**Crystals of space group Fm-3m: effective electron mass and formation energy**

For each of 17 crystals of space group Fm-3m, the table gives effective electron mass and formation energy. These are LAK results obtained with VASP.

```
crystal     electron mass (mₑ)  formation energy (eV/atom)
Cs2AgSbI6                0.207                       -1.12
Cs2AgSbBr6               0.292                       -1.41
Cs2AgSbCl6               0.381                       -1.62
Sr2SnPbO6                0.135                       -2.21
ZrTiGe2O6                0.313                       -2.22
Ca2TiPbO6                0.371                       -2.53
Ca2ZrPbO6                0.386                       -2.58
Cs2TaNbO6                0.467                       -2.63
Sr2TiPbO6                0.365                       -2.68
Ba2TiPbO6                0.355                       -2.69
Li2TaNbO6                0.454                       -2.80
Na2TaNbO6                0.453                       -2.90
Ba2TaAlO6                1.003                       -3.34
Ca2ZrTiO6                0.667                       -3.43
Sr2ZrTiO6                0.682                       -3.56
Ba2ZrTiO6                0.720                       -3.56
Rb2CaMgF6                0.479                       -3.75
```

Effective electron mass and formation energy tend to move in opposite directions: where effective electron mass is larger, formation energy is mostly lower. Compare Ba2TaAlO6 and Rb2CaMgF6: effective electron mass 1.003 mₑ against 0.479 mₑ, formation energy -3.34 eV/atom against -3.75 eV/atom. Here the larger effective electron mass comes with a formation energy that is higher. Formation energy: maximum -1.12 eV/atom (Cs2AgSbI6), minimum -3.75 eV/atom (Rb2CaMgF6). The mean formation energy is -1.38 eV/atom among the 3 crystals that contain silver and -2.92 eV/atom among the others.